**Surface energy, mean nearest-neighbour distance and electron affinity of films that contain indium**

18 films that contain indium. Columns: surface energy, mean nearest-neighbour distance and electron affinity. Values calculated with LDA, run in the unnamed code.

\begin{tabular}{lrrrrr}
\hline
crystal & crystal structure & film & surface energy (J/m²) & mean nearest-neighbour distance (Å) & electron affinity (eV) \\
\hline
YSc2In2N5(010) & Imm2 & 9.2 Å & 1.130 & 2.23 & 3.29 \\
Y2ScInN4(11-20) & R-3m & 5.0 Å & 2.589 & 2.15 & 3.29 \\
ScInO3(0001) & R-3 & 9.5 Å & 1.413 & 2.04 & 3.73 \\
AlInP2(11-20) & R3m & 4.0 Å & 0.738 & 2.35 & 3.96 \\
ScInCdO4(11-20) & R3m & 8.5 Å & 1.214 & 2.06 & 4.16 \\
InP(10-10) & wurtzite & 7.1 Å & 0.671 & 2.47 & 4.19 \\
GaInSbAs(11-20) & R3m & 8.5 Å & 0.456 & 2.54 & 4.19 \\
In3AsP2(11-20) & P3m1 & 8.3 Å & 0.711 & 2.52 & 4.19 \\
InCuPI(11-20) & R3m & 14.5 Å & 0.531 & 2.35 & 4.29 \\
InSb(110) & zinc blende & 18.2 Å & 0.519 & 2.78 & 4.32 \\
In4Se3(100) & Pnnm & 12.1 Å & 0.468 & 2.73 & 4.36 \\
In4As3N(11-20) & R3m & 6.1 Å & 0.572 & 2.41 & 4.70 \\
GaIn3Te4(100) & I-42m & 8.2 Å & 0.273 & 2.81 & 4.73 \\
In2SiS(11-20) & R3m & 6.4 Å & 0.569 & 2.54 & 4.83 \\
In2S3(11-20) & R-3 & 6.5 Å & 0.424 & 2.44 & 4.85 \\
Al2GaInN4(100) & I-4 & 6.8 Å & 2.829 & 1.84 & 4.86 \\
InGaZnO4(11-20) & R3m & 8.2 Å & 1.319 & 1.92 & 4.87 \\
Ga2In3As2P3(010) & Imm2 & 6.1 Å & 0.825 & 2.45 & 5.08 \\
\hline
\end{tabular}

The 4 crystals that contain scandium average 3.62 eV in electron affinity. The others average 4.53 eV. Checked surface energy against electron affinity: no clear connection in these data.